For 11 crystals that contain hafnium, we calculated the mean nearest-neighbour distance, density and minimum direct gap with optB88-vdW, using SIESTA. The results are collected in the table that follows. Only the mean atomic mass does not come from the calculations, since it is determined by the formula.

```
crystal,structure,mean nearest-neighbour distance (Å),density (g/cm³),minimum direct gap (eV),mean atomic mass (u)
HfSe2,CdI2 type,2.6901,7.273,1.41,112.1
HfSeS,P2/m,2.5968,6.737,0.81,96.5
Ba2HfO4,I4/mmm,2.2601,7.263,3.68,73.9
Ba2HfPbO6,I4/m,2.2456,8.040,1.54,75.6
Rb2Hf2O5,P4/mmm,2.2347,6.755,1.81,67.5
Sr2ZrHfO6,C2/m,2.1776,6.411,3.83,54.1
ZrHfPb2O6,Pmm2,2.1608,8.844,2.41,78.0
Ba2HfTiO6,P4mm,2.1562,7.081,2.46,59.7
ZrHf3O8,P-4m2,2.0784,9.218,4.22,62.9
HfHgCO,P3m1,2.0580,9.804,1.93,101.8
ZrHfTi2O8,I-4,1.9087,6.274,3.25,41.1
```

The largest minimum direct gap belongs to ZrHf3O8 (4.22 eV), while HfSeS has the smallest (0.81 eV). There is a general tendency in the table for a larger minimum direct gap to go along with a lower mean atomic mass. Compare ZrHf3O8 and ZrHfTi2O8: the minimum direct gap is larger for ZrHf3O8 (4.22 eV, against 3.25 eV), while the mean atomic mass is higher (62.9 u, against 41.1 u). The 4 crystals that contain zirconium have a mean minimum direct gap of 3.43 eV, while the rest average 1.95 eV.